# Table of band gap and electron affinity for films with (100) faces

Below are 9 films with (100) faces. We calculated their band gap and electron affinity with PBE+D4, using CP2K 2026.2. The structures used here come from an earlier relaxation with PBEsol, which is another method.

```
crystal          crystal structure    film  band gap (eV)  electron affinity (eV)
Al5As3P2(100)                 Imm2   5.9 Å            0.2                     5.2
Sr4Sb2O(100)                I4/mmm   9.9 Å            0.4                     2.3
Ca4P2O(100)                 I4/mmm   8.9 Å            0.9                     2.0
Cd3Hg2Te5(100)               I-4m2   9.2 Å            1.2                     3.9
MgZn2Te2Se(100)               Imm2   6.4 Å            1.7                     3.4
Ga2O3(100)                    C2/m  17.9 Å            2.2                     4.8
Zn3SeS2(100)                  Imm2   7.7 Å            2.3                     3.6
SiO2(100)                   Pna2_1  10.2 Å            2.7                     4.3
CsSrBr3(100)                  Pnma  16.8 Å            4.2                     2.4
```

The band gap is largest for CsSrBr3(100) (4.2 eV) and smallest for Al5As3P2(100) (0.2 eV). In this table, electron affinity and band gap show no clear relation.